# Calculated shear modulus and maximum zone-centre phonon frequency without LO shift of crystals of space group R-3m

Each row is one of 12 crystals of space group R-3m, and the columns give its shear modulus and maximum zone-centre phonon frequency without LO shift as calculated with SevenNet-0 using SevenNet 0.13.0.

\begin{tabular}{lrr}
\hline
crystal & shear modulus (GPa) & max. phonon at Γ, no LO shift (cm⁻¹) \\
\hline
Hf6TiC7 & 147.7 & 675.00 \\
Ca2Hg3Sn & 8.1 & 105.85 \\
Ca2Hg3Si & 9.3 & 183.34 \\
Nb2Mn3Mo & 40.8 & 292.80 \\
CuPtO2 & 52.5 & 754.13 \\
Na2Sn2O3 & 15.5 & 653.43 \\
BaPbS2 & 21.5 & 229.74 \\
Mn5Al2 & 53.8 & 340.71 \\
BaZrN2 & 72.7 & 604.04 \\
Zr3Ge3N8 & 76.4 & 806.66 \\
LuAgF4 & 20.0 & 435.87 \\
Rb4AsF & 4.9 & 285.52 \\
\hline
\end{tabular}

Where the shear modulus is higher, the maximum zone-centre phonon frequency without LO shift is usually higher too. An exception is Nb2Mn3Mo: its shear modulus is higher than that of Na2Sn2O3 (40.8 GPa against 15.5 GPa), yet its maximum zone-centre phonon frequency without LO shift is lower (292.80 cm⁻¹ against 653.43 cm⁻¹). The maximum zone-centre phonon frequency without LO shift ranges from 105.85 cm⁻¹ for Ca2Hg3Sn up to 806.66 cm⁻¹ for Zr3Ge3N8.